## Results for point defects in crystals that contain tellurium: gap between filled and empty levels and distance to the site's neighbours

Here you will find 10 point defects in crystals that contain tellurium together with their gap between filled and empty levels and distance to the site's neighbours. Every value comes from a HISS calculation run in the unnamed plane-wave code.

```
crystal,crystal structure,defect,gap between filled and empty levels (eV),mean distance to neighbours (Å)
GaHgSbTe,R3m,25% Se,0.597,2.678
CdTe,wurtzite,"Hg-doped, cell of 36 atoms",1.824,2.826
HgTe,zinc blende,"Ca-doped, cell of 32 atoms",0.555,2.985
ZnTe,zinc blende,"Ir-doped, cell of 32 atoms",1.565,2.641
Ag2HgGeTe3S,Cm,"Se-doped, cell of 32 atoms",0.818,2.540
CdAg2GeTe4,I-42m,"Sn-doped, cell of 32 atoms",0.922,2.745
Ag2SiTe3,Cmc2_1,"Au-doped, cell of 36 atoms",1.597,2.749
SrZrTeO6,P312,"Hf-doped, cell of 54 atoms",5.750,2.082
MgHg3Te4,I-42m,"Cd-doped, cell of 32 atoms",1.177,2.823
ZnCuAgSnTe4,I-4,"Ti-doped, cell of 32 atoms",1.148,2.622
```

For these crystals, distance to the site's neighbours and gap between filled and empty levels vary largely independently of each other. At the upper end of the distance to the site's neighbours range is Ca-doped HgTe, with 2.985 Å. At the lower end is Hf-doped SrZrTeO6, with 2.082 Å.